## Crystals that contain carbon compared by density and elastic constant C11

Using UPET 0.3.1 with PET-OMAD-S, density and elastic constant C11 were calculated for 12 crystals that contain carbon. The table gives the results. The mean atomic mass is not a calculated result. It follows directly from the formula.

```json
[
  {"crystal": "Ti3Si5C8 (P-4)", "density (g/cm³)": 3.48, "mean atomic mass (u)": 24, "C11 (GPa)": 276.3},
  {"crystal": "TiSiC2 (P6_3mc)", "density (g/cm³)": 3.57, "mean atomic mass (u)": 25, "C11 (GPa)": 319.7},
  {"crystal": "Zr4P4C (I4/mmm)", "density (g/cm³)": 3.92, "mean atomic mass (u)": 56, "C11 (GPa)": 167.7},
  {"crystal": "MoSi4C5 (P3m1)", "density (g/cm³)": 4.13, "mean atomic mass (u)": 27, "C11 (GPa)": 399.1},
  {"crystal": "Si5GeSnC5 (R3)", "density (g/cm³)": 4.30, "mean atomic mass (u)": 33, "C11 (GPa)": 335.0},
  {"crystal": "Ti8VAlC3N3 (P3m1)", "density (g/cm³)": 4.96, "mean atomic mass (u)": 34, "C11 (GPa)": 339.8},
  {"crystal": "ZrZnAgC2 (I-4m2)", "density (g/cm³)": 5.23, "mean atomic mass (u)": 58, "C11 (GPa)": 142.1},
  {"crystal": "ZrC (rock salt)", "density (g/cm³)": 6.74, "mean atomic mass (u)": 52, "C11 (GPa)": 493.0},
  {"crystal": "ZrVCN (R3m)", "density (g/cm³)": 6.74, "mean atomic mass (u)": 42, "C11 (GPa)": 446.6},
  {"crystal": "Ti2Ta2VC5 (R-3m)", "density (g/cm³)": 9.37, "mean atomic mass (u)": 57, "C11 (GPa)": 496.4},
  {"crystal": "Hf6NbC4N3 (R3m)", "density (g/cm³)": 12.66, "mean atomic mass (u)": 90, "C11 (GPa)": 449.5},
  {"crystal": "Hf5C2N3 (R-3m)", "density (g/cm³)": 13.57, "mean atomic mass (u)": 96, "C11 (GPa)": 462.3}
]
```

A higher density tends to come with a higher elastic constant C11 in this set. Not every pair fits. ZrZnAgC2 has 5.23 g/cm³ for the density and TiSiC2 has 3.57 g/cm³, but the elastic constant C11 of ZrZnAgC2 (142.1 GPa) is lower than that of TiSiC2 (319.7 GPa). Between ZrZnAgC2 (142.1 GPa) and Ti2Ta2VC5 (496.4 GPa) lies the whole spread of elastic constant C11 in this table.